All values in the following table come from vdW-DF-C09 calculations in SIESTA 5.4.2 and give the maximum gap near the Fermi level and maximum atomic spin moment of 8 point defects in crystals that contain zinc. These calculations start from structures that had already been relaxed with r2SCAN.

```
crystal     crystal structure                        defect  max. gap near the Fermi level (eV)  max. spin moment of an atom (μB)
MgZnO2                 Pmc2_1  Mg vacancy, cell of 31 atoms                                2.17                             0.354
ScZnInO4                  R3m  In vacancy, cell of 27 atoms                                2.03                             0.570
ZnSiN2                 Pna2_1    Cu-doped, cell of 32 atoms                                2.84                             0.454
ScZnGaO4                  R3m  Zn vacancy, cell of 27 atoms                                2.49                             0.492
ZnS               zinc blende    Pt-doped, cell of 32 atoms                                1.23                             0.902
Zn3SeS2                    Cm                      8.33% Sb                                1.21                             0.425
Mg3Zn2CdO6               P31m    Cu-doped, cell of 36 atoms                                0.58                             0.570
ZnF2                     Pbcn                      12.5% Cu                                2.27                             0.707
```

Of all the crystals in the table, Pt-doped ZnS has the largest maximum atomic spin moment at 0.902 μB, while the Mg vacancy in MgZnO2 has the smallest at 0.354 μB. The maximum atomic spin moment does not follow the maximum gap near the Fermi level in any recognisable pattern across this set. A similar maximum gap near the Fermi level does not guarantee a similar maximum atomic spin moment, as Pt-doped ZnS and Zn3SeS2 with 8.33% Sb show. Their maximum gap near the Fermi level values are 1.23 eV and 1.21 eV, but their maximum atomic spin moment values are 0.902 μB and 0.425 μB.